### Densities of states near the Fermi level of crystals of three elements

VASP calculations at the LAK level supplied the densities of states near the Fermi level of the 11 crystals of three elements collected here. The structures themselves come from an earlier relaxation with r2SCAN. The mean atomic mass column is read off the formula, not computed in the runs.

\begin{tabular}{lrr}
\hline
crystal & mean atomic mass (u) & DOS within 0.2 eV of the Fermi level (states/eV per atom) \\
\hline
Cd2TeSe (P4/nmm) & 107.8 & 0.16 \\
WMoS6 (P4mm) & 59.0 & 0.21 \\
Si2Ge5C3 (Cm) & 45.5 & 0.21 \\
AgSn2As2 (R-3m) & 99.0 & 0.30 \\
Ti2AlC (P6\_3/mmc) & 33.7 & 0.32 \\
ZrTa3Si4 (Pmmm) & 93.3 & 0.32 \\
Hf3NbN4 (Pm-3m) & 85.6 & 0.39 \\
BaNa6P (R-3m) & 38.3 & 0.47 \\
GaPt6Pb (P4/mmm) & 180.9 & 0.48 \\
ZrTaN (P4/nmm) & 95.4 & 0.50 \\
TiCo6Mo (P-6m2) & 62.2 & 0.72 \\
\hline
\end{tabular}

There is no obvious trend linking mean atomic mass to density of states near the Fermi level among these crystals.